This table covers 6 crystals with the wurtzite structure. For each crystal it gives density and elastic constant C13, as calculated with revPBE+D3(BJ) in CP2K.

| crystal | density (g/cm³) | C13 (GPa) |
|---|---|---|
| AlSb | 4.3 | 28.2 |
| GaN | 6.0 | 88.3 |
| ZnO | 5.5 | 98.4 |
| AlN | 3.3 | 104.3 |
| BN | 3.5 | 48.5 |
| InN | 6.7 | 82.5 |

Across this table, knowing the density of a crystal says little about its elastic constant C13. Of the crystals in the table, InN has the highest density, at 6.7 g/cm³. The lowest density belongs to AlN, at 3.3 g/cm³.